## Point defects in crystals that contain lead: gap between filled and empty levels and maximum atomic spin moment

Here we compare 13 point defects in crystals that contain lead. For each, the table gives the gap between filled and empty levels and maximum atomic spin moment. These were calculated with PBE, using SIESTA.

| crystal | crystal structure | defect | gap between filled and empty levels (eV) | max. spin moment of an atom (μB) |
|---|---|---|---|---|
| Si3PbO8 | C2 | F interstitial, cell of 25 atoms | 0.99 | 0.541 |
| ZrFe2PbO6 | R3 | Ba-doped, cell of 40 atoms | 0.96 | 3.764 |
| ScTaPb2O6 | Amm2 | Al-doped, cell of 30 atoms | 0.93 | 0.632 |
| Li2MgPbP2O8 | P-3 | 12.5% N | 0.50 | 0.810 |
| WMoPb2O8 | I-4 | In-doped, cell of 24 atoms | 0.17 | 0.474 |
| La2PbS4 | I-42d | Sb-doped, cell of 28 atoms | 0.16 | 0.472 |
| Cs2CdPbCl6 | P4/mmm | Se-doped, cell of 40 atoms | 0.08 | 0.846 |
| HfSnPb2O6 | Amm2 | 8.33% N | 0.06 | 0.766 |
| PbO2 | P4_2/mnm | N-doped, cell of 24 atoms | 0.06 | 1.022 |
| SiPbB2O6 | R-3 | Sb-doped, cell of 40 atoms | 0.00 | 0.613 |
| BaAl4PbTe8 | P422 | Al vacancy (site 1 of 2), cell of 27 atoms | 0.00 | 0.186 |
| Mg4SnPbO8 | F-43m | Mg vacancy, cell of 27 atoms | 0.00 | 0.444 |
| NbCoPb | Imm2 | 12.5% Fe, +3% biaxial strain in the (110) plane | 0.00 | 1.225 |

Split the table into two groups. The 9 crystals that contain oxygen average 0.41 eV in gap between filled and empty levels. The rest average 0.06 eV. The gap between filled and empty levels does not follow the maximum atomic spin moment in any clear way. Neither rises nor falls with the other.